Here we look at 13 crystals that contain boron. For each one, PET-MAD-S 1.6 calculations in UPET gave the density, elastic constant C33, formation energy and elastic constant C12 shown in the table.

| crystal | structure | density (g/cm³) | C33 (GPa) | formation energy (eV/atom) | C12 (GPa) |
|---|---|---|---|---|---|
| AlB6P7 | R3m | 2.89 | 370.2 | -0.4060 | 56 |
| B2CS | R3m | 3.00 | 223.4 | -0.1987 | 83 |
| Ca2Si3B | R32 | 2.65 | 158.7 | -0.3444 | 51 |
| GaBAsP | P3m1 | 4.61 | 268.1 | -0.0601 | 42 |
| Ga6BSb7 | R3m | 5.57 | 117.2 | -0.0883 | 31 |
| InB2Sb2As | I-4m2 | 5.73 | 71.9 | 0.2344 | 16 |
| GaCu2BS4 | I-4 | 4.29 | 133.3 | -0.6032 | 71 |
| BSbAsP | R3m | 5.15 | 78.5 | 0.0254 | 70 |
| HfBN2Cl | I-4m2 | 6.19 | 333.2 | -1.3849 | 156 |
| TiBN2Cl | I-4m2 | 3.35 | 317.9 | -1.0348 | 158 |
| Ga2BSb2As | P3m1 | 5.61 | 152.3 | -0.0325 | 34 |
| GaAg2BS4 | I-4 | 4.68 | 87.7 | -0.5128 | 63 |
| AlB5P5N | P31m | 2.94 | 438.9 | -0.3577 | 72 |

There is a clear tendency in the table. Crystals whose formation energy is higher usually have an elastic constant C12 that is lower. Not every pair follows this. For B2CS and GaAg2BS4 the formation energy is -0.1987 eV/atom and -0.5128 eV/atom, and the elastic constant C12 is 83 GPa and 63 GPa, so B2CS has the higher formation energy but the higher elastic constant C12. Take the 3 crystals that contain nitrogen. Their mean elastic constant C12 is 129 GPa, against 52 GPa for the others. Start with the extremes: the elastic constant C12 is highest for TiBN2Cl, at 158 GPa, and lowest for InB2Sb2As, at 16 GPa.